## Computed volume per atom, Young's modulus, Debye temperature and Poisson's ratio for elemental crystals

I computed the volume per atom, Young's modulus, Debye temperature and Poisson's ratio of 10 elemental crystals at the SevenNet-l3i5 level with SevenNet 0.13.0, and the table below summarizes the values.

| crystal | structure | volume per atom (Å³) | Young's modulus (GPa) | elastic Debye temperature (K) | Poisson's ratio |
|---|---|---|---|---|---|
| Pd | fcc | 15.462 | 144 | 289.90 | 0.3555 |
| Mg | fcc | 22.995 | 25 | 269.19 | 0.3825 |
| Pt | fcc | 15.726 | 158 | 223.11 | 0.3936 |
| Cu | fcc | 11.791 | 111 | 313.19 | 0.3807 |
| Co | fcc | 10.939 | 156 | 394.67 | 0.2385 |
| Au | fcc | 18.130 | 29 | 95.60 | 0.4654 |
| Pd | hcp | 15.505 | 134 | 279.16 | 0.3636 |
| Ca | fcc | 42.275 | 19 | 203.92 | 0.2965 |
| Te | P3_121 | 35.416 | 17 | 104.19 | 0.3873 |
| As | Pm-3m | 20.275 | 111 | 324.09 | 0.2760 |

The Poisson's ratio ranges from 0.2385 for Co to 0.4654 for Au. In general, the Poisson's ratio is lower where the Debye temperature is higher, though not in every case. This does not hold for Cu and Ca. Although the Debye temperature of Cu is higher (313.19 K compared with 203.92 K), its Poisson's ratio of 0.3807 is higher than the 0.2965 of Ca.